# Computed birefringence, refractive index and band gap for crystals that contain titanium

Calculations with LDA in VASP 6.6.1 have now been completed for 8 crystals that contain titanium, and the table presents the resulting birefringence, refractive index and band gap. Prior to these calculations, the crystal structures had been relaxed with r2SCAN. The mean atomic mass is given by the composition and is therefore independent of the calculations reported here.

| crystal | mean atomic mass (u) | birefringence, extraordinary less ordinary index | long-wavelength refractive index | band gap (eV) |
|---|---|---|---|---|
| PbTiO3 (P4mm) | 61 | −0.0942 | 2.564 | 1.68 |
| TiO2 (rutile) | 27 | 0.2617 | 2.845 | 1.77 |
| Sr3HfTiO7 (I4mm) | 50 | −0.0287 | 2.197 | 1.78 |
| Sr2TiO4 (I4/mmm) | 41 | −0.0764 | 2.252 | 1.92 |
| Ba2ZrTiO6 (Fm-3m) | 51 | 0.0000 | 2.392 | 2.27 |
| BaTiO3 (R3m) | 47 | −0.1217 | 2.417 | 2.39 |
| SrCaTi2O6 (R3) | 32 | −0.2425 | 2.184 | 3.53 |
| CaTiO3 (R-3) | 27 | −0.2515 | 2.188 | 3.60 |

Where the birefringence is higher, the band gap is usually smaller. Ba2ZrTiO6 and PbTiO3 form an exception: the higher birefringence belongs to Ba2ZrTiO6 (0.0000, compared with -0.0942), whereas its band gap (2.27 eV) is larger than that of PbTiO3 (1.68 eV). The birefringence ranges from -0.2515 for CaTiO3 to 0.2617 for TiO2.